The table below lists the formation energy and mean nearest-neighbour distance of 7 crystals that contain zinc. All values were calculated with SevenNet-l3i5 in SevenNet.

| crystal | structure | formation energy (eV/atom) | mean nearest-neighbour distance (Å) |
|---|---|---|---|
| Mg5ZnO6 | P31m | -2.43 | 1.99 |
| ZnCu2GeTe4 | Ama2 | -0.16 | 2.59 |
| ZnNi | R-3m | -0.16 | 2.53 |
| Zn3Cd2O5 | R3m | -1.22 | 2.05 |
| Zn4GaInO7 | P6_3/mmc | -1.55 | 2.00 |
| ZnNi | P4/mmm | -0.26 | 2.53 |
| Zn4Te3S | Pmm2 | -0.53 | 2.53 |

When the crystals were compared, those with a larger mean nearest-neighbour distance mostly also had a higher formation energy.